Table of electronic permittivity and band gap for crystals that contain nitrogen

The table below covers 8 crystals that contain nitrogen. Its columns give the electronic permittivity and band gap. None of these values was measured. They come from AM05 calculations in VASP. We did not relax the structures with the same method. That step was done with r2SCAN. The mean atomic mass is not a calculated result. It follows from the formula.

| crystal | structure | electronic relative permittivity | band gap (eV) | mean atomic mass (u) |
|---|---|---|---|---|
| Ge2N2O | Cmc2_1 | 4.0 | 2.973 | 37.85 |
| Ti2N2O | Cmc2_1 | 6.1 | 2.078 | 27.95 |
| GeN2 | Pa-3 | 7.2 | 2.532 | 33.55 |
| TiGeN2O | Cc | 4.9 | 2.570 | 32.90 |
| CN | Pnnm | 5.3 | 3.729 | 13.01 |
| Mg2ZnC3N6 | C2/m | 3.8 | 2.941 | 19.51 |
| Zr3TiN4O2 | Amm2 | 6.7 | 1.093 | 40.96 |
| BeAl2SiN4 | I-42m | 4.6 | 3.298 | 18.39 |

Compare the band gap with the mean atomic mass. On the whole, a larger band gap comes with a lower mean atomic mass. The tendency does not always hold. For Ge2N2O the band gap is 2.973 eV, for Ti2N2O it is 2.078 eV. The mean atomic mass of Ge2N2O is 37.85 u, which is higher than the 27.95 u of Ti2N2O. CN has the largest band gap in the table, at 3.729 eV. Zr3TiN4O2 has the smallest band gap, at 1.093 eV.